**Density of states near the Fermi level, density and lattice parameter c of crystals of space group I4_1/amd that contain boron**

The table below lists density of states near the Fermi level, density and lattice parameter c for 7 crystals of space group I4_1/amd that contain boron, all calculated with r2SCAN in the unnamed code.

| crystal | DOS within 0.2 eV of the Fermi level (states/eV per atom) | density (g/cm³) | c (Å) |
|---|---|---|---|
| WB | 0.28 | 15.6 | 16.89 |
| TaB2 | 0.29 | 12.3 | 10.73 |
| MoB | 0.31 | 8.6 | 16.97 |
| MoB2 | 0.41 | 7.5 | 10.80 |
| NbB2 | 0.32 | 6.9 | 10.78 |
| MnB | 0.29 | 6.5 | 15.31 |
| TiB | 0.48 | 4.6 | 17.03 |

The highest density of states near the Fermi level in the table belongs to TiB at 0.48 states/eV per atom, and the lowest to WB at 0.28 states/eV per atom. There is a tendency for density and density of states near the Fermi level to move in opposite directions: where the density is higher, the density of states near the Fermi level is usually lower. Not every crystal follows the trend. For MoB2 the density is 7.5 g/cm³, higher than the 6.5 g/cm³ of MnB, and still its density of states near the Fermi level (0.41 states/eV per atom) is higher than that of MnB (0.29 states/eV per atom).